Each of the 8 crystals of two elements in this table comes with its volume per atom, basal-plane Drude plasma energy, product of resistivity and mean free path and density of states near the Fermi level, as calculated with PBE+D3(BJ) in VASP.

| crystal | structure | volume per atom (Å³) | basal-plane Drude plasma energy (eV) | resistivity × mean free path (×10⁻¹⁶ Ω m²) | DOS within 0.2 eV of the Fermi level (states/eV per atom) |
|---|---|---|---|---|---|
| BiI2 | I4/mmm | 33.6 | 4.301 | 20.5 | 0.577 |
| SbI2 | I4/mmm | 32.2 | 4.407 | 20.2 | 0.529 |
| InBi | P4/nmm | 29.5 | 4.340 | 29.1 | 0.264 |
| InAg | WC type | 20.2 | 7.574 | 11.3 | 0.271 |
| VSe2 | R3m | 19.0 | 2.263 | 34.9 | 0.442 |
| MoCl | R-3m | 17.0 | 3.720 | 13.8 | 1.018 |
| CoS | P4/nmm | 15.0 | 4.889 | 11.0 | 0.818 |
| TaO2 | R-3m | 12.4 | 5.380 | 9.6 | 0.711 |

Of all the crystals here, InAg has the highest basal-plane Drude plasma energy (7.574 eV) and VSe2 the lowest (2.263 eV). Look down the table and a trend appears: crystals whose basal-plane Drude plasma energy is higher usually have a product of resistivity and mean free path that is smaller. InBi and MoCl go against this trend. InBi has the higher basal-plane Drude plasma energy (4.340 eV against 3.720 eV), yet its product of resistivity and mean free path is larger, at 29.1 ×10⁻¹⁶ Ω m² against 13.8 ×10⁻¹⁶ Ω m².